Summary of density and formation energy for crystals of space group Immm

The following table gives density and formation energy for 8 crystals of space group Immm. These are calculated values, obtained with SevenNet at the SevenNet-l3i5 level.

| crystal | density (g/cm³) | formation energy (eV/atom) |
|---|---|---|
| Cu4Pt | 11.84 | -0.085 |
| Ag3SF2 | 6.61 | -0.677 |
| RhRu2 | 12.05 | 0.059 |
| TiSi3O8 | 4.17 | -2.651 |
| Sc2Al2InN5 | 5.03 | -1.059 |
| Ni2Pt | 13.71 | -0.080 |
| GaIn3Te3Se | 6.30 | -0.298 |
| Co2NiSi6 | 4.94 | -0.468 |

A higher density tends to go with a higher formation energy, although not in every case. Ag3SF2 and GaIn3Te3Se are an exception: the density of Ag3SF2 is higher (6.61 g/cm³ against 6.30 g/cm³), but its formation energy of -0.677 eV/atom is lower than that of GaIn3Te3Se (-0.298 eV/atom). Of the crystals listed, RhRu2 has the highest formation energy (0.059 eV/atom) and TiSi3O8 the lowest (-2.651 eV/atom).